For 8 hydrogen vacancies, the table gives the defect formation energy, maximum atomic spin moment and outward shift of the neighbours. These are calculated values, obtained with PBE in the unnamed plane-wave code.

```
crystal,crystal structure,defect,defect formation energy (eV),max. spin moment of an atom (μB),mean outward shift of neighbours (Å)
LiHO,–,"H vacancy, sheet, cell of 23 atoms",3.033,0.7,0.16
CuAsH2O4,Pna2_1,"H vacancy (site 1 of 2), cell of 31 atoms",0.784,0.3,0.32
RbNaH2O2,Pm,"H vacancy (site 2 of 2), cell of 47 atoms",2.763,0.7,0.94
CaH2,Pnma,"H vacancy (11-fold site), cell of 47 atoms",1.154,0.0,0.01
KNaH2S2,Pm,"H vacancy (site 2 of 2), cell of 35 atoms",1.548,0.6,-0.05
InHO2,Pmn2_1,"H vacancy, cell of 31 atoms",2.791,0.5,-0.01
Mn2HN,R-3m,"H vacancy, cell of 27 atoms",0.128,1.7,0.01
Ba2CoH6O6,P2_1/c,"H vacancy (site 1 of 3), cell of 29 atoms",0.894,2.5,0.30
```

If we sort the crystals by maximum atomic spin moment, their outward shift of the neighbours follows no clear pattern. The 5 crystals that contain oxygen have a mean outward shift of the neighbours of 0.34 Å, the others one of −0.01 Å.